Results for crystals of space group Pmmm: bulk modulus, Poisson's ratio and formation energy

Below are 7 crystals of space group Pmmm with their bulk modulus, Poisson's ratio and formation energy. All values were calculated with PBEsol using VASP 6.6.1.

```
crystal      bulk modulus (GPa)  Poisson's ratio  formation energy (eV/atom)
CoNiCu2                     195             0.34                      0.1306
AlCo2Pt                     212             0.32                     −0.2770
Fe2NiPt                     224             0.31                     −0.1208
PdIr                        285             0.30                      0.0524
Mg3CdTe2Se2                  58             0.25                     −0.8136
Li5MoAsPN                    83             0.23                     −0.5068
Sc3AlN4                     220             0.20                     −1.8305
```

The highest formation energy in the table belongs to CoNiCu2, at 0.1306 eV/atom, and the lowest formation energy belongs to Sc3AlN4, at −1.8305 eV/atom. The formation energy and the Poisson's ratio mostly move together, so a higher formation energy usually means a higher Poisson's ratio. PdIr doesn't follow this tendency: its formation energy is higher than that of AlCo2Pt (0.0524 eV/atom against −0.2770 eV/atom), yet its Poisson's ratio is lower (0.30 against 0.32).